## Mean nearest-neighbour distance and density of states near the Fermi level of films that contain silicon

The table lists the mean nearest-neighbour distance and density of states near the Fermi level of 14 films that contain silicon, calculated with LDA in VASP 6.6.1.

```json
[
  {"crystal": "NiSi(100)", "crystal structure": "–", "film": "10 Å, Si at the surface", "mean nearest-neighbour distance (Å)": 2.25, "DOS within 0.2 eV of the Fermi level (states/eV per atom)": 0.42},
  {"crystal": "CoNiSiGe(010)", "crystal structure": "Pmc2_1", "film": "17.2 Å", "mean nearest-neighbour distance (Å)": 2.25, "DOS within 0.2 eV of the Fermi level (states/eV per atom)": 0.35},
  {"crystal": "AlNi4Si3(100)", "crystal structure": "–", "film": "10 Å, Al at the surface", "mean nearest-neighbour distance (Å)": 2.26, "DOS within 0.2 eV of the Fermi level (states/eV per atom)": 0.43},
  {"crystal": "Ni4Si3Ge(100)", "crystal structure": "–", "film": "10 Å, Ge at the surface", "mean nearest-neighbour distance (Å)": 2.27, "DOS within 0.2 eV of the Fermi level (states/eV per atom)": 0.41},
  {"crystal": "NiPt2IrSi4(100)", "crystal structure": "–", "film": "7 Å, Ni at the surface", "mean nearest-neighbour distance (Å)": 2.29, "DOS within 0.2 eV of the Fermi level (states/eV per atom)": 0.38},
  {"crystal": "TiSi(001)", "crystal structure": "Pnma", "film": "9.9 Å", "mean nearest-neighbour distance (Å)": 2.43, "DOS within 0.2 eV of the Fermi level (states/eV per atom)": 0.84},
  {"crystal": "TiSi2(100)", "crystal structure": "–", "film": "7 Å, Ti at the surface", "mean nearest-neighbour distance (Å)": 2.44, "DOS within 0.2 eV of the Fermi level (states/eV per atom)": 0.65},
  {"crystal": "Ti2TaSi6(100)", "crystal structure": "–", "film": "7 Å, Ta at the surface", "mean nearest-neighbour distance (Å)": 2.45, "DOS within 0.2 eV of the Fermi level (states/eV per atom)": 0.64},
  {"crystal": "MoSi2(001)", "crystal structure": "–", "film": "8 Å, Si at the surface", "mean nearest-neighbour distance (Å)": 2.51, "DOS within 0.2 eV of the Fermi level (states/eV per atom)": 0.51},
  {"crystal": "TaWSi(010)", "crystal structure": "–", "film": "9 Å, Ta at the surface", "mean nearest-neighbour distance (Å)": 2.52, "DOS within 0.2 eV of the Fermi level (states/eV per atom)": 0.87},
  {"crystal": "W2MoSi5Ge(010)", "crystal structure": "Fmm2", "film": "13.6 Å", "mean nearest-neighbour distance (Å)": 2.53, "DOS within 0.2 eV of the Fermi level (states/eV per atom)": 0.45},
  {"crystal": "TiSiGe(010)", "crystal structure": "Fdd2", "film": "6.4 Å", "mean nearest-neighbour distance (Å)": 2.57, "DOS within 0.2 eV of the Fermi level (states/eV per atom)": 0.99},
  {"crystal": "Zr2Ti3Si5(010)", "crystal structure": "–", "film": "10 Å, Zr at the surface", "mean nearest-neighbour distance (Å)": 2.61, "DOS within 0.2 eV of the Fermi level (states/eV per atom)": 0.68},
  {"crystal": "Hf2Si(100)", "crystal structure": "I4/mcm", "film": "12.9 Å", "mean nearest-neighbour distance (Å)": 2.67, "DOS within 0.2 eV of the Fermi level (states/eV per atom)": 0.64}
]
```

The highest density of states near the Fermi level belongs to TiSiGe(010) (0.99 states/eV per atom), the lowest density of states near the Fermi level to CoNiSiGe(010) (0.35 states/eV per atom). In most cases, a crystal whose mean nearest-neighbour distance is larger also has a higher density of states near the Fermi level. W2MoSi5Ge(010) and TiSi(001) run against this tendency. W2MoSi5Ge(010) has the larger mean nearest-neighbour distance, 2.53 Å against 2.43 Å, but its density of states near the Fermi level, 0.45 states/eV per atom, is lower than the 0.84 states/eV per atom of TiSi(001).